Table of outward shift of the neighbours and maximum shift of a host atom for point defects in crystals that contain tungsten

This table holds 8 point defects in crystals that contain tungsten. Each row gives the outward shift of the neighbours and maximum shift of a host atom, calculated with Stillinger-Weber in LAMMPS 22 Jul 2025.

| crystal | defect | mean outward shift of neighbours (Å) | max. shift of a host atom (Å) |
|---|---|---|---|
| WTeS | S-on-Te antisite, sheet, cell of 36 atoms | −0.039 | 0.090 |
| WTeSe | Te-on-Se antisite, sheet, cell of 36 atoms | 0.032 | 0.058 |
| W2SeS3 | Se-on-S antisite (site 3 of 3), sheet, cell of 36 atoms | 0.017 | 0.033 |
| WSeS | S-on-Se antisite, sheet, cell of 36 atoms | −0.016 | 0.033 |
| WMoS4 | W-on-Mo antisite, sheet, cell of 36 atoms | 0.005 | 0.006 |
| WMo2S6 | W-on-Mo antisite, sheet, cell of 36 atoms | 0.005 | 0.006 |
| W2MoS6 | Mo-on-W antisite (site 1 of 2), sheet, cell of 27 atoms | −0.005 | 0.005 |
| WMoTe4 | Mo-on-W antisite, sheet, cell of 36 atoms | 0.001 | 0.002 |

The outward shift of the neighbours of the Te-on-Se antisite in WTeSe is 0.032 Å. This is the largest value here. The smallest value belongs to the S-on-Te antisite in WTeS, at −0.039 Å. Compare the maximum shift of a host atom with the outward shift of the neighbours. No clear trend links them in this set.